We calculated the elastic constant C44, shear modulus and Debye temperature of 12 crystals that contain iron with MACE-MPA-0, using MACE 0.3.16. The table collects the results. Mean atomic mass comes straight from the formula, not from the calculations.

```
crystal,structure,C44 (GPa),shear modulus (GPa),mean atomic mass (u),elastic Debye temperature (K)
Zr2FeCuO6,R3,41.65,49.39,39.78,439
FeSi,P2_13,124.31,126.99,41.97,661
TiFe2C,Heusler,24.14,52.04,42.89,421
Hf2FeCuO6,R3,31.09,44.00,57.24,345
Mn2FeGe,F-43m,121.66,70.44,59.59,423
MnFe7Ni5Ir,P4mm,121.54,90.14,66.54,452
Fe5CuSe6,R-3,27.72,29.73,68.05,270
Fe2CoRh,Heusler,126.47,85.77,68.38,443
FeCo2Pd2,I4/mmm,100.87,52.92,77.31,330
MnFeNi3Pt3,P-4m2,114.46,91.69,109.01,365
Ta4FeTe4Se4,F-43m,29.72,28.12,123.53,211
FeNiAu2,P4/mmm,81.38,50.14,127.12,256
```

Crystals with a higher shear modulus mostly have a higher Debye temperature too. Zr2FeCuO6 and FeCo2Pd2 are one counterexample. The shear modulus of FeCo2Pd2 (52.92 GPa) is higher than that of Zr2FeCuO6 (49.39 GPa), but the Debye temperature of FeCo2Pd2 (330 K) is lower than that of Zr2FeCuO6 (439 K). Zr2FeCuO6 (shear modulus 49.39 GPa) and FeNiAu2 (shear modulus 50.14 GPa) are nearly level in shear modulus. In Debye temperature they differ clearly, 439 K against 256 K.